Each of the 10 crystals that contain yttrium in the table was calculated with PBEsol in VASP, and the table gives the resulting elastic constant C33, c-axis product of resistivity and mean free path and c-axis Drude plasma energy.

| crystal | structure | C33 (GPa) | c-axis product of resistivity and mean free path (×10⁻¹⁶ Ω m²) | c-axis Drude plasma energy (eV) |
|---|---|---|---|---|
| YAu2 | I4/mmm | 224.9 | 13.8 | 4.9 |
| YTiSn | P4/nmm | 160.3 | 41.5 | 1.7 |
| YTe | WC type | 142.8 | 15.3 | 3.4 |
| Y3Mg2In | P-3m1 | 120.3 | 21.3 | 2.5 |
| Y3Zn2Cu | P4/mmm | 101.3 | 19.3 | 3.1 |
| YTiGa | P4/nmm | 116.0 | 20.9 | 2.2 |
| YC2 | I4/mmm | 504.4 | 8.2 | 7.9 |
| YNi2Si2 | I4/mmm | 238.5 | 7.5 | 5.9 |
| Y3Mg2Sn | P-3m1 | 122.0 | 19.0 | 3.0 |
| YCu5 | P6/mmm | 216.3 | 6.3 | 7.5 |

Crystals with a higher elastic constant C33 tend to have a higher c-axis Drude plasma energy as well, though not in every case. A departure from this pattern is seen for YTiSn and Y3Zn2Cu. Their elastic constants C33 are 160.3 GPa and 101.3 GPa, so YTiSn has the higher elastic constant C33, but the c-axis Drude plasma energies are 1.7 eV and 3.1 eV, so the c-axis Drude plasma energy of YTiSn is lower. Among these crystals, YC2 has the highest elastic constant C33, 504.4 GPa, and Y3Zn2Cu has the lowest, 101.3 GPa.